The table below lists the volume per atom and density of 11 crystals of space group P2/m that contain oxygen, calculated with SevenNet-0 in SevenNet 0.13.0. No calculation was needed for the mean atomic mass, which is given by the formula.

| crystal | volume per atom (Å³) | density (g/cm³) | mean atomic mass (u) |
|---|---|---|---|
| LuScO3 | 12.02 | 7.40 | 53.58 |
| HfGe3O8 | 10.46 | 6.94 | 43.70 |
| ZrGe3O8 | 10.60 | 5.71 | 36.43 |
| La4SeSO4 | 20.42 | 5.94 | 73.07 |
| La4TeSeO4 | 21.96 | 6.25 | 82.62 |
| Mg3ZnO4 | 9.78 | 4.30 | 25.29 |
| WGe2SnO8 | 11.11 | 7.17 | 47.98 |
| Mg3HgO4 | 11.13 | 6.29 | 42.19 |
| Mg3CdO4 | 10.76 | 4.81 | 31.17 |
| Hf3SiO8 | 11.46 | 8.35 | 57.63 |
| YScO3 | 12.69 | 4.76 | 36.37 |

The density and the mean atomic mass broadly follow each other in this table: where one is higher, the other is mostly higher. Compare LuScO3 and La4TeSeO4: LuScO3 has a higher density, 7.40 g/cm³ against 6.25 g/cm³, and still its mean atomic mass of 53.58 u is lower than the 82.62 u of La4TeSeO4. Although the atoms of La4TeSeO4 are heavier than those of LuScO3, each one occupies 21.96 Å³ compared with 12.02 Å³. Since density is mean atomic mass over volume per atom, this larger volume is what makes La4TeSeO4 the less dense crystal. The series Mg3ZnO4 4.30 g/cm³, Mg3CdO4 4.81 g/cm³, Mg3HgO4 6.29 g/cm³ replaces one element by the next heavier member of its group, and the density grows each time.